### Mean nearest-neighbour distance, isotopically pure lattice thermal conductivity at 300 K, minimum optical phonon frequency and minimum direct gap of crystals that contain indium

Listed below are the mean nearest-neighbour distance, isotopically pure lattice thermal conductivity at 300 K, minimum optical phonon frequency and minimum direct gap of 8 crystals that contain indium, as calculated using r2SCAN and the unnamed code.

| crystal | structure | mean nearest-neighbour distance (Å) | lattice thermal conductivity at 300 K, single isotopes (W/(m K)) | min. optical phonon at Γ (cm⁻¹) | minimum direct gap (eV) |
|---|---|---|---|---|---|
| GaIn3Cd2O8 | R-3m | 2.097 | 13 | 90 | 1.61 |
| CaIn2O4 | spinel | 2.203 | 15 | 94 | 2.64 |
| AlGaInSb3 | Imm2 | 2.700 | 17 | 47 | 0.58 |
| In2CdO4 | spinel | 2.188 | 17 | 87 | 1.63 |
| AlGa2InAs4 | Amm2 | 2.477 | 23 | 51 | 0.83 |
| ScIn5N6 | P3m1 | 2.145 | 64 | 49 | 0.58 |
| AlGa3InN5 | R3m | 1.943 | 75 | 72 | 1.17 |
| AlGaInN3 | P3m1 | 1.948 | 84 | 91 | 1.22 |

The data suggest that the minimum direct gap is generally larger in crystals whose minimum optical phonon frequency is higher. An exception is AlGaInN3: its minimum optical phonon frequency (91 cm⁻¹) is higher than that of In2CdO4 (87 cm⁻¹), yet its minimum direct gap (1.22 eV) is smaller than that of In2CdO4 (1.63 eV). Averaged over the 3 crystals that contain oxygen, the minimum direct gap is 1.96 eV, and over the others 0.88 eV.